For 6 films with (110) faces that contain tellurium, I calculated the band gap, electron affinity and ionisation energy with HSEsol in VASP. The results are in the table below. The crystal structures had been relaxed beforehand with PBEsol.

| crystal | crystal structure | film | band gap (eV) | electron affinity (eV) | ionisation energy (eV) |
|---|---|---|---|---|---|
| InTe(110) | C2/m | 8.3 Å | 0.9 | 4.730 | 5.598 |
| Zn5Te2S3(110) | – | 10 Å, Te at the surface | 2.0 | 3.162 | 5.142 |
| BaTe(110) | rock salt | 4.9 Å | 3.1 | 1.901 | 4.952 |
| SrTe(110) | rock salt | 11.7 Å | 2.1 | 2.489 | 4.563 |
| Hg2TeSe(110) | Pmc2_1 | 7.8 Å | 1.2 | 4.366 | 5.587 |
| HgTe(110) | zinc blende | 11.5 Å | 1.0 | 4.346 | 5.301 |

There is a general tendency for the electron affinity to be larger where the ionisation energy is higher. An exception can be seen in BaTe(110), whose ionisation energy (4.952 eV) is higher than that of SrTe(110) (4.563 eV), while its electron affinity (1.901 eV) is smaller than that of SrTe(110) (2.489 eV). In the table, InTe(110) has the highest ionisation energy and SrTe(110) the lowest ionisation energy, with values of 5.598 eV and 4.563 eV respectively.